Crystals that contain ruthenium: density of states near the Fermi level and Fermi velocity

For 15 crystals that contain ruthenium we calculated the density of states near the Fermi level and Fermi velocity with r2SCAN in VASP. The values are set out in the following table. The crystal structures were relaxed beforehand with PBEsol. Mean atomic mass is included for reference. It is set by the formula and is not a calculated quantity.

```
crystal	structure	mean atomic mass (u)	DOS within 0.2 eV of the Fermi level (states/eV per atom)	mean Fermi velocity (×10⁵ m/s)
NbRuCN	P-6m2	55	0.717	4.077
CoNi2Ru	P3m1	69	1.131	2.850
CuRuBC	Amm2	47	0.404	3.773
CoRu2	CdI2 type	87	1.190	4.395
IrRuSiGe	P4mm	99	0.442	5.205
MnRu3	R-3m	90	1.048	4.257
GaFe2Ru	Heusler	71	0.915	3.188
RhRu	P-3m1	102	0.966	4.804
PtRu3	Cu3Au type	125	0.943	6.405
CoNiRu2	P3m1	80	0.954	3.553
RuRe	R-3m	144	0.939	5.843
CoIrRu	I4mm	117	1.000	4.444
AgRu	WC type	104	1.315	3.563
AlCuRu	I4mm	64	0.939	3.070
CoNiCuRu	I-4m2	71	1.265	2.224
```

On the whole, crystals with a higher Fermi velocity also have a higher mean atomic mass. This does not hold for every pair. CuRuBC has the higher Fermi velocity (3.773 ×10⁵ m/s against 2.224 ×10⁵ m/s for CoNiCuRu), yet its mean atomic mass is lower: 47 u against 71 u.